## Maximum zone-centre phonon frequency without LO shift and formation energy for crystals of space group Pm-3m

The following table contains calculated maximum zone-centre phonon frequency without LO shift and formation energy for 10 crystals of space group Pm-3m. All calculations used PBEsol and were run in the unnamed plane-wave code.

```
crystal,"max. phonon at Γ, no LO shift (cm⁻¹)",formation energy (eV/atom)
TaMo3C4,628,-0.108
ZrIn3N4,460,-0.206
Pd3PtSi8,379,-0.335
Pd3RuSi8,383,-0.350
Ta3WC4,638,-0.453
Lu4O,294,-1.097
Ti4O,585,-1.181
Ba3GaO,164,-1.196
Sc3CuO,516,-1.334
La3GaO,384,-1.435
```

Within this set, the formation energy shows no systematic dependence on the maximum zone-centre phonon frequency without LO shift. Across the table, the formation energy is highest for TaMo3C4 (−0.108 eV/atom) and lowest for La3GaO (−1.435 eV/atom).